The table lists 18 crystals that contain nickel with their Fermi velocity and formation energy, calculated with AM05 in VASP 6.6.1. The mean atomic mass is not a result of the calculations. It follows from the formula.

```
crystal      structure  mean atomic mass (u)  mean Fermi velocity (×10⁵ m/s)  formation energy (eV/atom)
TiAlNiRu          P4mm                    59                             3.9                     -0.6511
TaAlNiRu          P4mm                    92                             3.4                     -0.4434
AlNiAgPt          Pmmm                    97                             4.0                     -0.4150
NbNiSi    half-Heusler                    60                             3.1                     -0.4119
CoNiSiGe          Pmm2                    55                             3.1                     -0.3905
TaNiSi    half-Heusler                    89                             3.9                     -0.3778
VNiSi     half-Heusler                    46                             1.5                     -0.3562
MnNiPdPt          Pmmm                   104                             3.0                     -0.2000
Zn2NiCu           Pmmm                    63                             6.7                     -0.1832
MnNi2Sb        Heusler                    74                             4.6                     -0.1376
In2Ni           P4/mmm                    96                             7.3                     -0.1125
ZnNiAg2         P4/mmm                    85                             6.4                      0.0105
FeNi3            Fm-3m                    58                             2.5                      0.0342
NiCu              Cmmm                    61                             3.0                      0.0615
MnAlNiSn         F-43m                    65                             2.8                      0.1408
CoNi2Pd          F-43m                    71                             2.0                      0.1700
CoNi2Ru          F-43m                    69                             1.5                      0.2676
NiC          rock salt                    35                             5.2                      1.0368
```

Sorting the crystals by formation energy gives no clear pattern in their Fermi velocity. Along VNiSi -0.3562 eV/atom, NbNiSi -0.4119 eV/atom, TaNiSi -0.3778 eV/atom, where one element is replaced by the next in its group, the formation energy follows no steady direction. The formation energy ranges from -0.6511 eV/atom for TiAlNiRu to 1.0368 eV/atom for NiC. Averaged over the 4 crystals that contain silicon, the formation energy is -0.3841 eV/atom. For the remaining crystals the mean is -0.0301 eV/atom.